## Mean nearest-neighbour distance, c-axis Drude plasma energy and c-axis product of resistivity and mean free path for crystals that contain tungsten

This table gives the mean nearest-neighbour distance, c-axis Drude plasma energy and c-axis product of resistivity and mean free path of 9 crystals that contain tungsten. The values come from r2SCAN calculations run in the unnamed code. The mean atomic mass was taken from the formula, not from the calculations.

| crystal | mean nearest-neighbour distance (Å) | c-axis Drude plasma energy (eV) | mean atomic mass (u) | c-axis product of resistivity and mean free path (×10⁻¹⁶ Ω m²) |
|---|---|---|---|---|
| TaWN (P3m1) | 2.1451 | 7.9 | 126 | 5.6 |
| TaRhW2 (P4/mmm) | 2.6730 | 5.4 | 163 | 8.9 |
| TaW (P4/mmm) | 2.7827 | 5.7 | 182 | 10.7 |
| ZrWGe2 (P-6m2) | 2.5710 | 4.9 | 105 | 11.3 |
| MgPt2W (P4/mmm) | 2.7693 | 5.2 | 150 | 11.6 |
| WMoGe (R3m) | 2.6676 | 3.4 | 117 | 16.5 |
| TaWGe (P4/nmm) | 2.6355 | 2.9 | 146 | 21.9 |
| WGeC2 (P3m1) | 2.0040 | 4.1 | 70 | 21.9 |
| WGeC2 (R3m) | 1.9915 | 3.3 | 70 | 22.0 |

TaW has the largest mean nearest-neighbour distance, with 2.7827 Å. WGeC2 (R3m) has the smallest, with 1.9915 Å. A larger mean nearest-neighbour distance tends to go with a higher mean atomic mass. The rule does not hold for every pair. ZrWGe2 and TaWN go against this tendency. ZrWGe2 has the larger mean nearest-neighbour distance of the two (2.5710 Å against 2.1451 Å). Yet its mean atomic mass is lower (105 u against 126 u).